## Calculated transverse speed of sound and formation energy of crystals of two elements

Included here are 7 crystals of two elements, each with its transverse speed of sound and formation energy. The calculations were carried out in UPET at the PET-MAD-S 1.6 level.

| crystal | structure | transverse speed of sound (km/s) | formation energy (eV/atom) |
|---|---|---|---|
| CdS | zinc blende | 1.747 | -0.827 |
| Ga2Pt | antifluorite | 0.926 | -0.627 |
| NbMo | CsCl type | 2.558 | -0.098 |
| Rh9Mo | P-6m2 | 2.965 | -0.019 |
| V2W | cubic Laves | 2.640 | 0.004 |
| Si3Ge | Fmm2 | 3.799 | 0.123 |
| TiV | Pmmn | 2.816 | 0.139 |

- Sorting the table by transverse speed of sound shows that the formation energy is mostly higher where the transverse speed of sound is higher, though not in every case.
- One counter-example is CdS, whose transverse speed of sound of 1.747 km/s is higher than the 0.926 km/s of Ga2Pt. Even so, its formation energy is lower, at -0.827 eV/atom compared with -0.627 eV/atom.
- Si3Ge has the highest transverse speed of sound of all entries, at 3.799 km/s. At the other end is Ga2Pt, with 0.926 km/s.